Crystals that contain nitrogen: density and volume per atom

Calculations with PBE in VASP gave density and volume per atom for 9 crystals that contain nitrogen. The results are listed below. The mean atomic mass follows directly from the formula. It was not calculated.

| crystal | structure | density (g/cm³) | mean atomic mass (u) | volume per atom (Å³) |
|---|---|---|---|---|
| MgSi3N | Cmmm | 2.03 | 25 | 20.0 |
| B6N | R-3m | 2.51 | 11 | 7.5 |
| Al3InN4 | Pmn2_1 | 4.44 | 31 | 11.8 |
| GaIn3Sb2N2 | P4mm | 5.27 | 86 | 27.0 |
| YNb3N6 | Fm-3m | 5.45 | 45 | 13.8 |
| LaNb2N2 | P6/mmm | 6.00 | 71 | 19.5 |
| ZrNb2N4 | Pm | 6.41 | 48 | 12.3 |
| Zr2NbN3 | P-4m2 | 6.51 | 53 | 13.5 |
| Ta2N | P1 | 15.32 | 125 | 13.6 |

The density is highest for Ta2N (15.32 g/cm³) and lowest for MgSi3N (2.03 g/cm³). Where the density is higher, the mean atomic mass is mostly higher too. Compare ZrNb2N4 and GaIn3Sb2N2. For ZrNb2N4, the density is 6.41 g/cm³, for GaIn3Sb2N2 it is 5.27 g/cm³. So the density of ZrNb2N4 is higher. But the mean atomic mass of ZrNb2N4, 48 u, is lower than that of GaIn3Sb2N2, 86 u. Why is GaIn3Sb2N2 less dense than ZrNb2N4, with heavier atoms? Its volume per atom is larger, 27.0 Å³ against 12.3 Å³. Since density is mean atomic mass over volume per atom, this fully explains it.